**Results for point defects in crystals that contain silver: distance to the site's neighbours and density of states near the Fermi level**

Calculations with PBE in VASP give the distance to the site's neighbours and density of states near the Fermi level of 12 point defects in crystals that contain silver. The table collects the results.

| crystal | crystal structure | defect | mean distance to neighbours (Å) | DOS within 0.4 eV of the Fermi level (states/eV per atom) |
|---|---|---|---|---|
| CsAgF3 | I4/mcm | 4.17% Cl | 2.38 | 0.235 |
| AlAg | WC type | 5.56% Pd | 2.84 | 0.270 |
| Ag | fcc | 6.25% Li | 2.90 | 0.259 |
| Ni4CuAgSn2 | R-3m | 25% Mn | 2.87 | 0.636 |
| Ta2Ag2Te3S3 | Amm2 | Cd-doped, cell of 30 atoms | 2.67 | 0.213 |
| Ba2LaAg3O7 | Pmmm | 7.14% N | 2.00 | 0.347 |
| AgO | P4_2/mmc | F-doped, cell of 32 atoms | 2.28 | 0.510 |
| In3Ag5 | P-3m1 | Pb-doped, cell of 32 atoms | 3.08 | 0.358 |
| MgAg3 | Cmmm | Al-doped, cell of 32 atoms | 2.92 | 0.285 |
| AgAu | R-3m | 6.25% Zn | 2.90 | 0.280 |
| Ag3Sn | Pmmn | 25% In | 3.01 | 0.271 |
| LiMg3Ag4 | Im-3m | Al-doped, cell of 32 atoms | 2.81 | 0.305 |

For these crystals, the density of states near the Fermi level and the distance to the site's neighbours appear to be unrelated. At the top of the range lies Pb-doped In3Ag5, with a distance to the site's neighbours of 3.08 Å. At the bottom lies Ba2LaAg3O7 with 7.14% N, with 2.00 Å.